We calculated the elastic constant C13 and elastic constant C12 of 8 crystals that contain lanthanum with LDA in the unnamed plane-wave code and give the results in the table.

| crystal | structure | C13 (GPa) | C12 (GPa) |
|---|---|---|---|
| LaAl2BiO6 | P4/mmm | 142.54 | 144.3 |
| LaNbSiGeO8 | I-4m2 | 137.42 | 64.8 |
| LaLuAl2O6 | P4/mmm | 135.17 | 149.7 |
| LaYAl2O6 | P4/mmm | 134.85 | 143.2 |
| LaNbSi2O8 | I-4m2 | 131.67 | 56.7 |
| LaScAl2O6 | P4/mmm | 129.70 | 157.3 |
| LaNbGe2O8 | I-4m2 | 127.51 | 64.2 |
| LaCo2Ge | R-3m | 67.60 | 87.9 |

The highest elastic constant C13 in the set belongs to LaAl2BiO6 at 142.54 GPa, the lowest to LaCo2Ge at 67.60 GPa. Knowing the elastic constant C13 of a crystal in this set says little about its elastic constant C12. The mean elastic constant C13 is 110.84 GPa for the 3 crystals that contain germanium and 134.79 GPa for those that do not. For LaNbSi2O8 the elastic constant C13 is 131.67 GPa and the elastic constant C12 56.7 GPa. For LaScAl2O6 the elastic constant C13 is about the same, 129.70 GPa, but the elastic constant C12 is 157.3 GPa.